For 13 crystals of two elements I have computed the effective hole mass, minimum direct gap and effective electron mass with LDA (VWN), using FLEUR. The results are collected in the table below. The crystal structures used here had previously been relaxed with r2SCAN+D3(BJ). Note that only the mean atomic mass is not calculated here: it is determined by the formula.

```
crystal,hole mass (mₑ),mean atomic mass (u),minimum direct gap (eV),electron mass (mₑ)
Bi2Te3 (R-3m),0.143,160.15,0.345,0.09
HgI2 (P4_2/nmc),0.418,151.46,0.951,0.16
HgI (I4/mmm),0.537,163.75,1.794,0.19
GaSe (C2/m),0.289,74.35,1.284,0.27
As2Se3 (Pnma),0.777,77.35,0.682,0.29
PbO (P4/nmm),2.612,111.60,2.203,0.32
HfSe2 (CdI2 type),0.229,112.14,1.316,0.42
MgI2 (CdI2 type),0.682,92.70,3.459,0.47
WS2 (P6_3/mmc),0.675,82.65,1.746,0.52
HgCl (I4/mmm),1.248,118.02,2.905,0.57
PdO2 (CdI2 type),3.354,46.14,1.356,0.73
BaO (P4/nmm),1.586,76.66,3.519,0.75
PtO2 (CdI2 type),2.364,75.69,1.878,0.87
```

A larger effective electron mass goes, in most cases, with a larger effective hole mass. A counterexample: HfSe2 (effective electron mass 0.42 mₑ, effective hole mass 0.229 mₑ) and HgI (effective electron mass 0.19 mₑ, effective hole mass 0.537 mₑ). The effective electron mass of HfSe2 is larger, yet its effective hole mass is smaller. I find another exception in WS2 and PbO. With an effective electron mass of 0.52 mₑ, WS2 exceeds PbO (0.32 mₑ), but the effective hole mass of WS2, 0.675 mₑ, is smaller than the 2.612 mₑ found for PbO. If I take only the 4 crystals that contain oxygen, the mean effective hole mass comes to 2.479 mₑ. The remaining crystals give a mean of 0.555 mₑ. No crystal in the table exceeds PdO2 in effective hole mass (3.354 mₑ), and none falls below Bi2Te3 (0.143 mₑ).